Computed band gap and lattice parameter a for crystals of space group I-4

Take 6 crystals of space group I-4. Their band gap and lattice parameter a, as listed below, were obtained from r2SCAN0 calculations in the unnamed plane-wave code.

```
crystal	band gap (eV)	a (Å)
LaYV2O8	5.65	5.09
SrCaTiPtO6	3.67	5.42
ZnCuAgSiS4	3.42	5.28
ZnCuAgGeS4	2.62	5.34
TiZnCuAgS4	2.60	5.45
ZnCuAgSnS4	2.18	5.48
```

In the table, LaYV2O8 has the largest band gap. That value is 5.65 eV. At the other end sits ZnCuAgSnS4, with 2.18 eV. Put the lattice parameter a next to the band gap. Where the lattice parameter a is larger, the band gap is mostly smaller. SrCaTiPtO6 and ZnCuAgSiS4 break the pattern. The lattice parameter a of SrCaTiPtO6 is larger: 5.42 Å against 5.28 Å. But its band gap is larger: 3.67 eV against 3.42 eV. In the series ZnCuAgSiS4 3.42 eV, ZnCuAgGeS4 2.62 eV, ZnCuAgSnS4 2.18 eV, one element is swapped for the next one down its group. Each swap lowers the band gap.

Calculations like these do not tell us whether all of these crystals can be made. Some of them exist only on paper.